Calculated density, volume per atom and density of states near the Fermi level of crystals of space group F-43m that contain copper

We calculated the density, volume per atom and density of states near the Fermi level of 13 crystals of space group F-43m that contain copper with PBEsol, running SIESTA, and the values are set out in the table below. No calculation was needed for the mean atomic mass, which was obtained from the formula of each crystal.

| crystal | density (g/cm³) | mean atomic mass (u) | volume per atom (Å³) | DOS within 0.2 eV of the Fermi level (states/eV per atom) |
|---|---|---|---|---|
| ZnBe4Cu | 5.000 | 27 | 9.132 | 0.144 |
| Cu2AgSn | 9.467 | 88 | 15.509 | 0.211 |
| Li2CuGe | 4.864 | 38 | 12.806 | 0.255 |
| InCuAgAu | 12.167 | 121 | 16.486 | 0.255 |
| LiAlCuAu | 8.931 | 74 | 13.686 | 0.257 |
| Cu4AuSn | 11.274 | 95 | 13.989 | 0.354 |
| AlNiCu2 | 7.571 | 53 | 11.666 | 0.396 |
| NiCuAgSn | 9.664 | 87 | 14.984 | 0.396 |
| AlNiCuAg | 8.163 | 64 | 13.075 | 0.414 |
| NiCu2Ag | 9.750 | 73 | 12.503 | 0.436 |
| Cu4PdSn | 9.834 | 80 | 13.489 | 0.479 |
| Ni2CuSn | 9.551 | 75 | 13.024 | 0.561 |
| YCu4Pt | 10.623 | 90 | 14.021 | 0.602 |

- As a tendency, the mean atomic mass increased along with the density across the table.
- An exception was found in NiCu2Ag and Cu2AgSn. Although the density was higher for NiCu2Ag (9.750 g/cm³) than for Cu2AgSn (9.467 g/cm³), the mean atomic mass of NiCu2Ag was lower: 73 u against 88 u.
- For the 3 crystals that contain gold, the mean density was 10.791 g/cm³. For the rest of the table it was 8.449 g/cm³.
- The highest density in the table was that of InCuAgAu, 12.167 g/cm³, and the lowest was that of Li2CuGe, 4.864 g/cm³.